# A table of surface energy and work function for films that contain zirconium

We begin with a table of 8 films that contain zirconium. It shows the surface energy and work function of each crystal, calculated in GPAW with PBEsol.

| crystal | crystal structure | film | surface energy (J/m²) | work function (eV) |
|---|---|---|---|---|
| ZrHf2CN2(010) | Imm2 | 6.8 Å | 1.8 | 2.612 |
| ZrRuSi2(010) | Pmc2_1 | 14.1 Å | 2.7 | 3.046 |
| ZrWN2(11-20) | P-6m2 | 3.6 Å | 1.5 | 3.118 |
| ZrTi(100) | Pmmn | 6.1 Å | 1.9 | 3.250 |
| Zr2Si(101) | I4/mcm | 4.1 Å | 2.2 | 3.517 |
| ZrVWC2(11-20) | R3m | 9.3 Å | 3.2 | 3.551 |
| ZrP2(010) | Pnma | 5.2 Å | 1.5 | 4.206 |
| ZrCuSi2(100) | P4/nmm | 7.3 Å | 2.1 | 4.390 |

Of the crystals in the table, ZrCuSi2(100) has the largest work function, 4.390 eV, and ZrHf2CN2(010) has the smallest, 2.612 eV. We find no clear connection between surface energy and work function among these crystals.